10 crystals of space group P4/nmm are listed below with their lattice parameter a and Fermi velocity. All values were calculated with PBE+D3(BJ) in VASP.

| crystal | a (Å) | mean Fermi velocity (×10⁵ m/s) |
|---|---|---|
| InSb | 4.8392 | 6.338 |
| InAs | 4.6103 | 5.092 |
| InP | 4.5196 | 3.800 |
| NiS | 3.7271 | 3.363 |
| CuS | 3.7081 | 3.484 |
| FeTe | 3.6028 | 3.270 |
| NiSe | 3.5922 | 3.202 |
| CoSe | 3.5807 | 2.293 |
| CoS | 3.5789 | 3.054 |
| FeS | 3.5673 | 3.109 |

Range of the Fermi velocity: from 2.293 ×10⁵ m/s for CoSe to 6.338 ×10⁵ m/s for InSb. Where the lattice parameter a is larger, the Fermi velocity is usually higher too. CoSe runs against this: its lattice parameter a is larger than that of FeS (3.5807 Å against 3.5673 Å), yet its Fermi velocity is lower (2.293 ×10⁵ m/s against 3.109 ×10⁵ m/s). InP 3.800 ×10⁵ m/s, InAs 5.092 ×10⁵ m/s, InSb 6.338 ×10⁵ m/s: one element replaced down the group, the Fermi velocity up at each step. Mean Fermi velocity: 5.077 ×10⁵ m/s for the 3 crystals that contain indium, 3.111 ×10⁵ m/s for the rest.